### Computed mean nearest-neighbour distance, band gap, surface energy and work function across films with (001) faces

For 8 films with (001) faces I computed the mean nearest-neighbour distance, band gap, surface energy and work function with AM05 in SIESTA, and the results are collected in the table below.

```
crystal        crystal structure    film  mean nearest-neighbour distance (Å)  band gap (eV)  surface energy (J/m²)  work function (eV)
Fe(001)                      bcc  11.2 Å                                 2.41            0.0                   3.27               3.519
Hf3C2N(001)               I4/mmm   6.9 Å                                 2.23            0.0                   2.10               3.188
NiCu2Sn(001)                Cmcm   8.7 Å                                 2.54            0.0                   1.49               4.435
Al2CuAg2(001)               Immm   6.8 Å                                 2.68            0.0                   1.47               4.107
NiSi(001)                  P2_13  11.3 Å                                 2.31            0.0                   1.25               4.622
CaBi2(001)                  Cmcm  11.3 Å                                 3.23            0.0                   0.62               3.483
BaPb(001)                   Cmcm  14.4 Å                                 3.37            0.0                   0.54               2.411
PdBiSb(001)                  P-1  12.6 Å                                 2.77            0.0                   0.43               3.846
```

The mean nearest-neighbour distance and the surface energy broadly run against each other here: where the first is larger, the second is usually lower. The trend breaks for NiCu2Sn(001) relative to NiSi(001), where a larger mean nearest-neighbour distance (2.54 Å rather than 2.31 Å) comes with a surface energy that is higher, namely 1.49 J/m² rather than 1.25 J/m². Fe(001) has the highest surface energy in the table at 3.27 J/m², while PdBiSb(001) has the lowest at 0.43 J/m².